Band gaps for crystals that contain magnesium

I calculated the band gaps for 6 crystals that contain magnesium with PBE+D3, using GPAW 26.7.0, and list the results below. The crystal structures were relaxed beforehand with PBEsol. Note on the table: the mean atomic mass is taken from the formula and is not a calculated quantity.

```
crystal	band gap (eV)	mean atomic mass (u)
MgCdF4 (Cmmm)	4.2	35
Mg4SbNCl2 (I-4m2)	0.6	38
MgCd2S3 (Immm)	0.7	58
MgCd2Se3 (Immm)	0.0	81
MgCd2Te3 (Immm)	0.0	105
Mg2CdBi2 (P-3m1)	0.0	116
```

Crystals with a higher mean atomic mass mostly have a smaller band gap. MgCd2S3 and Mg4SbNCl2 go against this: MgCd2S3 has the higher mean atomic mass of the two (58 u against 38 u), yet its band gap is larger (0.7 eV against 0.6 eV).